# Work function and density of states near the Fermi level of films with (11-20) faces

Below are work function and density of states near the Fermi level of 13 films with (11-20) faces, calculated with r2SCAN using the unnamed plane-wave code.

```
crystal           crystal structure   film  work function (eV)  DOS within 0.2 eV of the Fermi level (states/eV per atom)
MoSiC2(11-20)                P6_3mc  7.7 Å               4.592                                                       0.42
HfTiCN(11-20)                   R3m  4.7 Å               3.393                                                       0.29
Hf4BiAsP2(11-20)              P-6m2  5.6 Å               4.073                                                       0.33
ZrTiN2(11-20)                  R-3m  6.3 Å               2.957                                                       0.50
NbMoN2(11-20)                  P3m1  5.8 Å               3.818                                                       0.60
CuAu(11-20)                 WC type  7.1 Å               4.800                                                       0.31
WMoN2(11-20)                   P3m1  8.8 Å               4.120                                                       0.52
ThAl2(11-20)                 P6/mmm  4.4 Å               4.015                                                       1.17
NbN(11-20)                NiAs type  4.5 Å               3.990                                                       0.65
LaY(11-20)                     P3m1  7.4 Å               2.786                                                       1.72
ZrNb3C4(11-20)                 R-3m  4.8 Å               3.748                                                       0.49
TiTaCN(11-20)                   R3m  4.6 Å               3.812                                                       0.45
Re3N(11-20)                   P-6m2  8.4 Å               4.816                                                       0.57
```

Here the density of states near the Fermi level and the work function look unrelated. The density of states near the Fermi level ranges from 0.29 states/eV per atom for HfTiCN(11-20) to 1.72 states/eV per atom for LaY(11-20).